**Calculated lattice parameter a and band gap for crystals of space group Pbcn**

Here are calculated lattice parameter a and band gap for 7 crystals of space group Pbcn. The calculations were done with PBE in the unnamed plane-wave code.

| crystal | a (Å) | band gap (eV) |
|---|---|---|
| Al2O3 | 7.09 | 5.3 |
| SnS2 | 5.93 | 0.0 |
| TaBiO4 | 5.26 | 3.0 |
| BiVO4 | 5.08 | 2.5 |
| SnO2 | 4.79 | 1.0 |
| BiPO4 | 4.74 | 3.2 |
| TiO2 | 4.58 | 2.6 |

In this set, band gap and lattice parameter a do not seem to be related in any clear way. Of all entries, Al2O3 has the largest lattice parameter a, at 7.09 Å, and TiO2 has the smallest, at 4.58 Å.